This table presents the band gap, formation energy and density of 12 crystals of space group Cm. The values were computed with WC using SIESTA.

\begin{tabular}{lrrr}
\hline
crystal & band gap (eV) & formation energy (eV/atom) & density (g/cm³) \\
\hline
TaWCN & 0.000 & -0.8259 & 15.312 \\
TaNbBi2 & 0.000 & 0.4648 & 12.575 \\
Lu2AlGaO6 & 3.081 & -3.0418 & 7.713 \\
Hg5SeS4 & 0.000 & -0.2974 & 7.603 \\
Sc4AlGaIn2N8 & 0.966 & -1.3477 & 5.785 \\
In6SbAs5 & 0.000 & -0.1583 & 5.544 \\
Ga6Sb5As & 0.000 & -0.1379 & 5.432 \\
Ga6SbAs5 & 0.000 & -0.2652 & 5.265 \\
Ga4P3F3 & 1.878 & -1.2612 & 4.146 \\
Al3Ga3As4P2 & 1.275 & -0.4209 & 4.051 \\
Al2SiGeO7 & 3.443 & -2.6960 & 3.818 \\
Al6SbAs5 & 1.042 & -0.3957 & 3.773 \\
\hline
\end{tabular}

Among the crystals in the table, TaNbBi2 has the highest formation energy, at 0.4648 eV/atom, while Lu2AlGaO6 has the lowest, at -3.0418 eV/atom. A larger band gap is usually accompanied by a lower formation energy in this table. Not every crystal fits. Al3Ga3As4P2 has a larger band gap than Sc4AlGaIn2N8 (1.275 eV against 0.966 eV), but a higher formation energy (-0.4209 eV/atom against -1.3477 eV/atom). The calculations say nothing about whether all of these crystals can be prepared, and some of them have so far existed only on paper.